# Formation energies of crystals of two elements

For 11 crystals of two elements, we collect here the formation energies as obtained from rVV10 calculations carried out in the unnamed plane-wave code. Unlike the other columns, the mean atomic mass is fixed by the formula and needs no calculation.

| crystal | formation energy (eV/atom) | mean atomic mass (u) |
|---|---|---|
| KCl (zinc blende) | −2.00 | 37.27 |
| CdSe (rock salt) | −0.48 | 95.69 |
| Na2Te (antifluorite) | −0.95 | 57.86 |
| PbSe (zinc blende) | −0.30 | 143.09 |
| LiCl (CsCl type) | −1.75 | 21.20 |
| SiC (rock salt) | 0.68 | 20.05 |
| GaSb (rock salt) | 0.06 | 95.74 |
| NaCl (zinc blende) | −1.90 | 29.22 |
| LiH (CsCl type) | −0.24 | 3.97 |
| PdIn (CsCl type) | −0.45 | 110.62 |
| TaC (rock salt) | −0.52 | 96.48 |

Among these crystals, SiC has the highest formation energy, at 0.68 eV/atom, while KCl has the lowest, at −2.00 eV/atom. Knowing the mean atomic mass of a crystal in this set says little about its formation energy. The mean formation energy is −1.88 eV/atom among the 3 crystals that contain chlorine and −0.27 eV/atom among the remaining ones.